## Computed density and volume per atom for crystals of space group Pm

The following table gives the density and volume per atom of 12 crystals of space group Pm, as calculated with PET-OMat-S in UPET. Unlike the other columns, the mean atomic mass was derived from the formula of each crystal rather than calculated.

```
crystal        mean atomic mass (u)  density (g/cm³)  volume per atom (Å³)
NiAg5Sn2                        104            9.475                18.302
In2NiAg3                        102            9.396                18.024
NiPd2IrSi4                       72            8.399                14.238
Co2Ni4PtIrSi8                    60            7.798                12.838
TiNb5Cr2C4                       55            7.062                13.020
Ti2TaNbO8                        41            5.968                11.537
SbAs3                            87            5.812                24.752
Ga3InSb2As2                      90            5.215                28.552
Ga2In2As3P                       78            5.035                25.757
BaCaTi2O6                        37            4.807                12.752
CdZnS2                           60            4.352                23.075
Si6GeC                           32            2.939                17.876
```

Among these crystals, Ti2TaNbO8 had the smallest volume per atom (11.537 Å³) and Ga3InSb2As2 the largest (28.552 Å³). The mean atomic mass and the volume per atom tended to rise together: where the mean atomic mass was higher, the volume per atom was usually larger as well.

A comparison of NiAg5Sn2 and Ga2In2As3P gave a contrary result: NiAg5Sn2 had a higher mean atomic mass (104 u, against 78 u for Ga2In2As3P), but its volume per atom was smaller (18.302 Å³, against 25.757 Å³). The 3 crystals that contain arsenic had a mean volume per atom of 26.354 Å³, against 15.740 Å³ for the others.